## Calculated distance to the site's neighbours and density of states near the Fermi level of point defects in crystals that contain oxygen

This table records the distance to the site's neighbours and density of states near the Fermi level calculated for 10 point defects in crystals that contain oxygen. The unnamed code was used with PBEsol throughout.

\begin{tabular}{lrrrr}
\hline
crystal & crystal structure & defect & mean distance to neighbours (Å) & DOS within 0.4 eV of the Fermi level (states/eV per atom) \\
\hline
IrO2 & rutile & 6.25\% C & 1.9163 & 0.450 \\
ReO3 & P6\_322 & 8.33\% Nb, +1.5\% biaxial strain in the (0001) plane & 1.9698 & 0.252 \\
LiOsO3 & R-3c & In-doped, cell of 40 atoms & 2.0379 & 0.528 \\
ReWO6 & Pmma & 4.17\% As & 2.0908 & 0.214 \\
Sr2Cu3O5 & Cmmm & Ag-doped, cell of 40 atoms & 2.1133 & 0.266 \\
Ti2MnFeO6 & R3 & Cu-doped, cell of 40 atoms & 2.1810 & 0.337 \\
Ti2O & CdI2 type & Mo-doped, cell of 27 atoms & 2.2037 & 0.457 \\
CaCu2O3 & Pmmn & In-doped, cell of 48 atoms & 2.2199 & 0.317 \\
Ti4O5 & I4/m & Pb-doped, cell of 36 atoms & 2.3743 & 0.468 \\
Ba6NO3F2 & C2/m & La-doped, cell of 36 atoms & 2.5529 & 0.227 \\
\hline
\end{tabular}

No clear relation between the distance to the site's neighbours and the density of states near the Fermi level was seen in this table.